Computed formation energy, maximum atomic spin moment, degree of spin polarisation near the Fermi level and mean nearest-neighbour distance of crystals that contain manganese

Each row is one of 6 crystals that contain manganese. The columns give the formation energy, maximum atomic spin moment, degree of spin polarisation near the Fermi level and mean nearest-neighbour distance. These are calculated values, obtained with AM05 in SIESTA 5.4.2.

```
crystal             formation energy (eV/atom)  max. spin moment of an atom (μB)  degree of spin polarisation (%)  mean nearest-neighbour distance (Å)
MnZnSeS (R3m)                          -0.3966                              4.35                             20.6                                2.558
MnSe (zinc blende)                     -0.1037                              4.55                             31.5                                2.540
MnFe4Co3 (P4/mmm)                       0.0271                              2.67                              8.2                                2.413
MnCrP8 (C2)                            -0.3609                              0.79                             45.1                                2.220
SrMnNO2 (P4/mmm)                       -1.6424                              1.91                             39.4                                2.033
Mn2NCl (P3m1)                          -0.4802                              2.94                             60.5                                1.950
```

The highest degree of spin polarisation near the Fermi level belongs to Mn2NCl (60.5 %). The lowest degree of spin polarisation near the Fermi level belongs to MnFe4Co3 (8.2 %). Sorting by degree of spin polarisation near the Fermi level roughly reverses the order by mean nearest-neighbour distance. Crystals with a higher degree of spin polarisation near the Fermi level mostly have a smaller mean nearest-neighbour distance. The trend does not hold for MnZnSeS and MnFe4Co3. Degree of spin polarisation near the Fermi level: 20.6 % for MnZnSeS, 8.2 % for MnFe4Co3. Mean nearest-neighbour distance: 2.558 Å for MnZnSeS, 2.413 Å for MnFe4Co3. So MnZnSeS has the higher degree of spin polarisation near the Fermi level, but its mean nearest-neighbour distance is larger.